Crystals of space group P-3m1: band gaps

We ran HSE06@PBE calculations in GPAW 26.7.0 for 10 crystals of space group P-3m1, and the table gives their band gaps. Structural relaxation was done beforehand, with r2SCAN+rVV10. The mean atomic mass needs no calculation, since the formula already fixes it.

| crystal | band gap (eV) | mean atomic mass (u) |
|---|---|---|
| Ge2Bi2Te5 | 1.0 | 133.5 |
| Ge2Bi2Se5 | 0.8 | 106.5 |
| Ge2P2Te5 | 0.4 | 93.9 |
| Ge2Sb2Se5 | 0.5 | 87.1 |
| Ge2Sb2S5 | 0.7 | 61.0 |
| GeH | 1.7 | 36.8 |
| CdH2O2 | 3.3 | 29.3 |
| SiH | 2.7 | 14.5 |
| MgH2O2 | 6.4 | 11.7 |
| HC | 4.8 | 6.5 |

Crystals with a larger band gap mostly have a lower mean atomic mass. An exception appears with Ge2Bi2Te5 (band gap 1.0 eV, mean atomic mass 133.5 u) and Ge2Sb2Se5 (band gap 0.5 eV, mean atomic mass 87.1 u): the crystal with the larger band gap, Ge2Bi2Te5, has the higher mean atomic mass. No crystal here exceeds the band gap of MgH2O2, which is 6.4 eV, and none falls below that of Ge2P2Te5, which is 0.4 eV. Of the crystals in the table, 6 contain germanium. Their mean band gap is 0.8 eV, and that of the others is 4.3 eV.